Listed in this table are 7 crystals with the fcc structure, together with their Fermi velocity and density of states near the Fermi level. All values were calculated with HSE06 using the unnamed code. All structures used here were first relaxed with r2SCAN.

| crystal | mean Fermi velocity (×10⁵ m/s) | DOS within 0.2 eV of the Fermi level (states/eV per atom) |
|---|---|---|
| Au | 16.38 | 0.234 |
| Al | 15.95 | 0.349 |
| Cu | 14.47 | 0.224 |
| Ir | 9.56 | 0.721 |
| Rh | 7.96 | 0.894 |
| Pt | 5.03 | 1.414 |
| Pd | 3.70 | 1.536 |

Taken as a whole, the table shows a lower Fermi velocity for crystals whose density of states near the Fermi level is higher. The tendency does not hold for Au and Cu. With a density of states near the Fermi level of 0.234 states/eV per atom, Au lies above Cu at 0.224 states/eV per atom, yet the Fermi velocity of Au is higher, with 16.38 ×10⁵ m/s against 14.47 ×10⁵ m/s.